For 14 crystals that contain carbon, the table gives the volumes per atom obtained from LDA calculations in VASP. The column of mean atomic mass needs no calculation, since it follows from the formula.

| crystal | structure | mean atomic mass (u) | volume per atom (Å³) |
|---|---|---|---|
| SiCO4 | Cmmm | 17 | 7.02 |
| LaNdB8C4 | I4/mmm | 30 | 8.99 |
| NbSi2C3 | P3m1 | 31 | 11.41 |
| Si6GeC | Cm | 32 | 17.35 |
| Mg2Co3Ni3C2 | Pmmm | 43 | 10.25 |
| HfTi2C2N | I4mm | 52 | 10.36 |
| HfTi2CN2 | I4/mmm | 52 | 10.15 |
| Nb2MoCN2 | P3m1 | 54 | 10.47 |
| TaSiC2 | P3m1 | 58 | 11.98 |
| Sn2CO | R-3m | 66 | 14.17 |
| GeSn4C3 | P3m1 | 73 | 18.36 |
| TaW3CN3 | P4mm | 98 | 10.17 |
| GePb2C | P3m1 | 125 | 24.37 |
| Hf2Sn2Pb3C3 | R3m | 125 | 20.37 |

In general, a higher mean atomic mass goes with a larger volume per atom in this table. The tendency does not hold for TaW3CN3 and Si6GeC. Of the two, TaW3CN3 has the higher mean atomic mass (98 u against 32 u), while its volume per atom is smaller: 10.17 Å³ against 17.35 Å³. A further case runs counter to this pattern. Of the two, HfTi2CN2 has the higher mean atomic mass (52 u, against 31 u for NbSi2C3), and still its volume per atom is smaller, with 10.15 Å³ compared with 11.41 Å³. Of the entries, 3 contain germanium, and their mean volume per atom is 20.03 Å³, compared with 11.39 Å³ for the remaining crystals.

Some of these crystals exist only on paper, and calculations like these do not tell whether all of them can be made.